Computed distance to the site's neighbours, change in volume per atom and maximum gap near the Fermi level of selected point defects in crystals that contain selenium

The table lists the distance to the site's neighbours, change in volume per atom and maximum gap near the Fermi level of 6 point defects in crystals that contain selenium, calculated with r2SCAN in the unnamed code.

| crystal | crystal structure | defect | mean distance to neighbours (Å) | change in volume (%) | max. gap near the Fermi level (eV) |
|---|---|---|---|---|---|
| Mg2ZnCdSe4 | I-42m | I-doped, cell of 32 atoms | 2.95 | 3.157 | 2.1 |
| Cd5Hg2Te6Se | Imm2 | Sb-doped, cell of 28 atoms | 2.76 | -0.270 | 0.3 |
| MgSe | zinc blende | Pt-doped, cell of 54 atoms | 2.54 | -0.301 | 1.5 |
| InCdAgSe3 | Cm | Al-doped, cell of 36 atoms | 2.43 | -0.525 | 0.2 |
| Ga4SnSb2Se | I-42m | As-doped, cell of 40 atoms | 2.49 | -1.161 | 0.3 |
| PbSe | rock salt | 6.25% Na | 3.06 | -1.502 | 0.6 |

The largest distance to the site's neighbours in the table is that of PbSe with 6.25% Na, 3.06 Å, and the smallest is that of Al-doped InCdAgSe3, 2.43 Å. A larger maximum gap near the Fermi level usually goes together with a larger distance to the site's neighbours in this table. I-doped Mg2ZnCdSe4 has a larger maximum gap near the Fermi level than PbSe with 6.25% Na (2.1 eV against 0.6 eV), but its distance to the site's neighbours is smaller (2.95 Å against 3.06 Å).